Computed maximum shift of a host atom, gap between filled and empty levels and defect formation energy for a set of point defects in crystals that contain aluminium

Here we look at 12 point defects in crystals that contain aluminium. For each of them the table gives the maximum shift of a host atom, gap between filled and empty levels and defect formation energy, calculated with r2SCAN+D4 in the unnamed code.

```
crystal     crystal structure                                                      defect  max. shift of a host atom (Å)  gap between filled and empty levels (eV)  defect formation energy (eV)
Al2In2BiP3                 Pm  Bi-on-In antisite (next to 1 Bi and 3 P), cell of 32 atoms                          0.256                                     0.478                           1.9
Al3GaP4                 P-43m                                 P vacancy, cell of 31 atoms                          0.213                                     0.000                           4.7
AlGaIn2O6               P-6m2                         Ga-on-In antisite, cell of 30 atoms                          0.134                                     2.455                          -0.3
AlGa3O6                    R3                   O vacancy (site 1 of 2), cell of 39 atoms                          0.333                                     3.445                           5.5
AlGa6P4N3                 R3m             N-on-P antisite (site 2 of 4), cell of 56 atoms                          0.359                                     0.000                          -0.1
Al4PN3                  P-43m                           N-on-P antisite, cell of 64 atoms                          0.271                                     0.388                          -3.6
Cs3AlF6                 Fm-3m                                Al vacancy, cell of 39 atoms                          0.391                                     0.625                          17.9
AlGa3In2N6               P3m1           Al-on-In antisite (site 2 of 2), cell of 36 atoms                          0.241                                     1.094                          -3.6
Al2GaAs2P                P3m1  As-on-Al antisite (next to 3 As and 1 P), cell of 24 atoms                          0.151                                     0.000                           2.8
Al2S3                    R-3c                                Al vacancy, cell of 39 atoms                          0.200                                     0.000                           3.5
AlGaO3                    R3c                                Al vacancy, cell of 39 atoms                          0.334                                     0.130                          13.2
Al2SbP                    R3m                            F interstitial, cell of 29 atoms                          0.354                                     0.000                          -3.4
```

In this table the defect formation energy and the maximum shift of a host atom show no clear relation to each other. Of all the crystals listed, the Al vacancy in Cs3AlF6 has the largest maximum shift of a host atom, at 0.391 Å. The smallest maximum shift of a host atom belongs to the Ga-on-In antisite in AlGaIn2O6, at 0.134 Å.

The defects are neutral, and their energies refer to atoms exchanged with the pure elements.